Calculated Poisson's ratio, Debye temperature and density of crystals of four elements

Values of Poisson's ratio, Debye temperature and density are given for 10 crystals of four elements. All were calculated with PET-OMAD-S in UPET.

| crystal | Poisson's ratio | elastic Debye temperature (K) | density (g/cm³) |
|---|---|---|---|
| ZrHf3Ti2N6 (Pm) | 0.2512 | 562.34 | 10.343 |
| Ta2NbV2C5 (Imm2) | 0.2804 | 590.74 | 10.094 |
| Zr3HfSi3Ge (Pm) | 0.2401 | 433.54 | 7.265 |
| Ti3Al6CuPt2 (Imm2) | 0.2937 | 397.83 | 7.088 |
| Y2GaSn2Sb (Amm2) | 0.3368 | 213.45 | 6.814 |
| GaAg2BSe4 (I-4) | 0.3818 | 206.23 | 5.936 |
| ZnBeTeSe (R3m) | 0.2671 | 294.61 | 5.255 |
| Cd2Sn2AsP3 (Cm) | 0.3006 | 260.25 | 5.063 |
| Li2In2Te3S (C2) | 0.3127 | 173.43 | 4.631 |
| SrCaBrN (P2/m) | 0.2330 | 331.98 | 4.190 |

Where the density is higher, the Debye temperature is mostly higher as well. Against the trend, GaAg2BSe4, although its density (5.936 g/cm³) is higher than that of SrCaBrN (4.190 g/cm³), has a Debye temperature of 206.23 K, which is lower than the 331.98 K of SrCaBrN. Of all entries, ZrHf3Ti2N6 has the highest density, 10.343 g/cm³, and SrCaBrN the lowest density, 4.190 g/cm³.